Table of point defects in crystals that contain iridium with their defect formation energy and density of states near the Fermi level

The table lists the defect formation energy and density of states near the Fermi level of 10 point defects in crystals that contain iridium, calculated with PBEsol in VASP.

| crystal | crystal structure | defect | defect formation energy (eV) | DOS within 0.4 eV of the Fermi level (states/eV per atom) |
|---|---|---|---|---|
| LiGa2Ir | I4/mmm | Li vacancy, +1.5% biaxial strain in the (001) plane, cell of 31 atoms | 0.793 | 0.4 |
| Ir2RuSi6 | P-3m1 | Ru-on-Si antisite (next to 4 Ir), cell of 36 atoms | 1.212 | 0.4 |
| Ir5Ru3 | Amm2 | Ru vacancy (site 1 of 3), cell of 31 atoms | 1.713 | 1.0 |
| Al4CoCu2Ir | Cmm2 | Al vacancy (site 3 of 3), cell of 31 atoms | 2.913 | 0.3 |
| Nb3Ir | Pm-3n | Ir vacancy, cell of 31 atoms | 3.536 | 0.9 |
| LiAgIr2O6 | R3 | Li vacancy, cell of 39 atoms | 3.658 | 0.7 |
| TaCo2Ir | P4/mmm | Ta vacancy, cell of 31 atoms | 4.797 | 1.1 |
| IrWO5 | Amm2 | Ir-on-W antisite, cell of 28 atoms | 5.291 | 0.3 |
| ThIrSi3 | I4mm | Ar interstitial, −2% biaxial strain in the (001) plane, cell of 26 atoms | 9.548 | 0.4 |
| Ir | fcc | Ir interstitial, cell of 28 atoms | 11.942 | 0.9 |

Knowing the density of states near the Fermi level of a crystal in this table tells us little about its defect formation energy. Of all entries, the Ir interstitial in Ir has the highest defect formation energy, at 11.942 eV, and the Li vacancy in LiGa2Ir the lowest defect formation energy, at 0.793 eV. The defects are neutral, and their energies refer to atoms exchanged with the pure elements.